Formation energy and effective hole mass of crystals that contain silicon

All entries are calculated values: the formation energy and effective hole mass of 8 crystals that contain silicon, computed with PBE using SIESTA.

<table>
<tr><th>crystal</th><th>structure</th><th>formation energy (eV/atom)</th><th>hole mass (mₑ)</th></tr>
<tr><td>HfSi4C5</td><td>R3m</td><td>-0.128</td><td>0.7</td></tr>
<tr><td>TiNiSi</td><td>half-Heusler</td><td>-0.760</td><td>1.1</td></tr>
<tr><td>Si4GePbN8</td><td>R3m</td><td>-0.342</td><td>1.0</td></tr>
<tr><td>Si2GeSnO8</td><td>P1</td><td>-2.017</td><td>3.1</td></tr>
<tr><td>Hf2TiSiO8</td><td>Cmm2</td><td>-3.100</td><td>2.3</td></tr>
<tr><td>SiSn</td><td>R3m</td><td>0.171</td><td>0.1</td></tr>
<tr><td>Ti3Si3N8</td><td>P-6</td><td>-1.288</td><td>1.8</td></tr>
<tr><td>Si3Pb2C5</td><td>Cm</td><td>0.595</td><td>0.5</td></tr>
</table>

A higher formation energy is, for most entries, accompanied by a smaller effective hole mass. Compared with Hf2TiSiO8, Si2GeSnO8 combines a higher formation energy (-2.017 eV/atom versus -3.100 eV/atom) with a larger effective hole mass (3.1 mₑ versus 2.3 mₑ), contrary to the tendency stated above.